**Calculated band gap and mean nearest-neighbour distance of crystals of space group I-4m2 that contain chlorine**

We calculated the band gap and mean nearest-neighbour distance of 9 crystals of space group I-4m2 that contain chlorine. The calculations used PBEsol and were run in VASP. The mean atomic mass column is not computed. It is fixed by the chemical formula.

| crystal | band gap (eV) | mean nearest-neighbour distance (Å) | mean atomic mass (u) |
|---|---|---|---|
| KNaHCl | 3.580 | 2.66 | 24.64 |
| HfBN2Cl | 2.874 | 1.78 | 50.55 |
| ZrBN2Cl | 2.569 | 1.79 | 33.10 |
| TiBN2Cl | 1.301 | 1.74 | 24.43 |
| Mg4AsNCl2 | 1.183 | 2.35 | 32.13 |
| Mg4SbNCl2 | 0.508 | 2.40 | 37.99 |
| Cu2AgCl3 | 0.296 | 2.34 | 56.89 |
| Bi2AsSeCl | 0.000 | 2.98 | 121.46 |
| Au4NCl | 0.000 | 2.19 | 139.56 |

Consider the series TiBN2Cl 1.301 eV, ZrBN2Cl 2.569 eV, HfBN2Cl 2.874 eV. One element moves down its group, and the band gap goes up each time. In general, a larger band gap goes with a lower mean atomic mass. HfBN2Cl and Mg4AsNCl2 go against this. HfBN2Cl has a larger band gap (2.874 eV against 1.183 eV), yet its mean atomic mass is higher (50.55 u against 32.13 u).